This table covers 8 point defects in crystals that contain oxygen. The columns give gap between filled and empty levels and maximum atomic spin moment, calculated with r2SCAN+rVV10 using VASP. The geometries used here were relaxed with PBEsol first.

| crystal | crystal structure | defect | gap between filled and empty levels (eV) | max. spin moment of an atom (μB) |
|---|---|---|---|---|
| GeSn3O8 | Pmmm | F interstitial, cell of 25 atoms | 1.7 | 0.65 |
| SiGeN2O | Cm | Ge vacancy, cell of 29 atoms | 0.8 | 0.76 |
| TiSi3O8 | Immm | As-doped, cell of 36 atoms | 0.6 | 0.41 |
| YCd2BiBr2O4 | Pm | 25% S | 0.4 | 0.39 |
| HfO2 | Pca2_1 | 25% Nb | 0.2 | 0.75 |
| ZrHfSi2O8 | I-4m2 | Si vacancy (site 2 of 2), cell of 35 atoms | 0.1 | 0.76 |
| La2ZnNiO6 | R-3 | La-on-Ni antisite, cell of 40 atoms | 0.0 | 0.09 |
| MnNiO3 | R-3 | Ni vacancy, cell of 39 atoms | 0.0 | 2.70 |

Knowing the maximum atomic spin moment of a crystal here says little about its gap between filled and empty levels. For the maximum atomic spin moment, the La-on-Ni antisite in La2ZnNiO6 marks the low end of the table and the Ni vacancy in MnNiO3 the high end.